The table holds 10 films that contain nickel. It lists their density of states near the Fermi level and work function. SIESTA 5.4.2 was used to compute these with revPBE. A separate relaxation with PBE gave the crystal structures.

```
crystal,crystal structure,film,DOS within 0.2 eV of the Fermi level (states/eV per atom),work function (eV)
NiSi(100),Pnma,10.4 Å,0.394,4.616
Fe4Ni(001),I4/mmm,14.2 Å,0.964,3.223
Al2NiRh(110),P4/mmm,4.2 Å,0.577,4.531
Ni2SiGe(010),Pmc2_1,17.2 Å,0.443,3.917
NiSi2(110),fluorite,13.5 Å,0.298,4.506
HfNi4As2(001),P4_2/mnm,5.6 Å,0.938,4.195
ZrNi(001),Cmcm,10.2 Å,0.851,3.118
NiPtSiGe(010),Pmc2_1,6.0 Å,0.628,4.427
CoNiIrSi6(100),I4mm,5.8 Å,0.393,4.641
NiIrGe2(100),Pmn2_1,3.6 Å,0.683,4.467
```

Crystals with a higher density of states near the Fermi level mostly have a smaller work function. This is a tendency, not a strict rule. Compare NiIrGe2(100) with Ni2SiGe(010). The density of states near the Fermi level is higher for NiIrGe2(100), at 0.683 states/eV per atom against 0.443 states/eV per atom. The work function of NiIrGe2(100), 4.467 eV, is nevertheless larger than that of Ni2SiGe(010), 3.917 eV. Of all crystals here, CoNiIrSi6(100) has the largest work function. Its value is 4.641 eV. The smallest work function is that of ZrNi(001), at 3.118 eV.